Table of band gap, mean nearest-neighbour distance and work function for films that contain sulfur

The following values of band gap, mean nearest-neighbour distance and work function were obtained from PBEsol calculations in VASP for 12 films that contain sulfur.

```
crystal	crystal structure	film	band gap (eV)	mean nearest-neighbour distance (Å)	work function (eV)
Te6S(10-11)	–	15 Å, S at the surface	0.0	2.7104	6.0
NiS(10-10)	NiAs type	8.8 Å	0.0	2.3007	5.4
V4GaS8(001)	F-43m	9.6 Å	0.0	2.2621	5.2
Cd2SeS(110)	P4/mmm	11.1 Å	0.0	2.6900	5.2
RuS2(100)	Pnnm	11.3 Å	0.0	2.2192	5.0
TlNi2S2(101)	–	7 Å, S at the surface	0.0	2.2972	4.9
Pt3TeS2(101)	–	9 Å, Te at the surface	0.0	2.3216	4.8
OsSbS(001)	P2_1/c	11.6 Å	0.0	2.3813	4.6
Ti2S2O(11-20)	P-6m2	8.4 Å	0.0	2.1556	4.5
InS(010)	Pnnm	21.4 Å	0.0	2.5426	4.4
Bi3Se2S(11-20)	P-3m1	9.0 Å	0.0	2.7231	3.9
LuS(001)	rock salt	5.3 Å	0.0	2.6526	2.7
```

The mean nearest-neighbour distance and the work function show no clear relation in this table. Among these crystals, the mean nearest-neighbour distance of Bi3Se2S(11-20) is the largest, at 2.7231 Å. That of Ti2S2O(11-20) is the smallest, at 2.1556 Å. Although the mean nearest-neighbour distance of Te6S(10-11) (2.7104 Å) is close to that of Bi3Se2S(11-20) (2.7231 Å), their work function differs clearly: 6.0 eV against 3.9 eV.